This table collects calculated volume per atom, shear modulus, bulk modulus and maximum zone-centre phonon frequency without LO shift for 8 crystals of space group Imm2, obtained with PET-OMat-S in UPET.

```
crystal    volume per atom (Å³)  shear modulus (GPa)  bulk modulus (GPa)  max. phonon at Γ, no LO shift (cm⁻¹)
In3Sb2P                   32.85                 22.1               43.46                                 285.2
Zn2HgTe3                  31.77                 18.6               38.67                                 169.3
AlGa2Sb3                  30.09                 29.5               47.26                                 305.8
Mg4CdSe4S                 26.75                 15.9               46.51                                 336.7
GaIn2As2N                 22.38                 31.0               65.29                                 471.3
Ta2SeC                    14.65                125.9              206.28                                 533.2
As3N5                     11.81                 66.6               81.61                                 918.2
Hf2MoCN2                  11.43                138.6              256.84                                 658.5
```

Crystals with a larger volume per atom mostly have a lower maximum zone-centre phonon frequency without LO shift. In3Sb2P and Zn2HgTe3 break the pattern. The volume per atom is 32.85 Å³ for In3Sb2P and 31.77 Å³ for Zn2HgTe3, yet the maximum zone-centre phonon frequency without LO shift of In3Sb2P, 285.2 cm⁻¹, is higher than the 169.3 cm⁻¹ of Zn2HgTe3. The highest maximum zone-centre phonon frequency without LO shift belongs to As3N5, at 918.2 cm⁻¹, while Zn2HgTe3 has the lowest, at 169.3 cm⁻¹. For the 3 crystals that contain nitrogen, the mean maximum zone-centre phonon frequency without LO shift comes to 682.7 cm⁻¹. The remaining crystals have a mean of 326.0 cm⁻¹.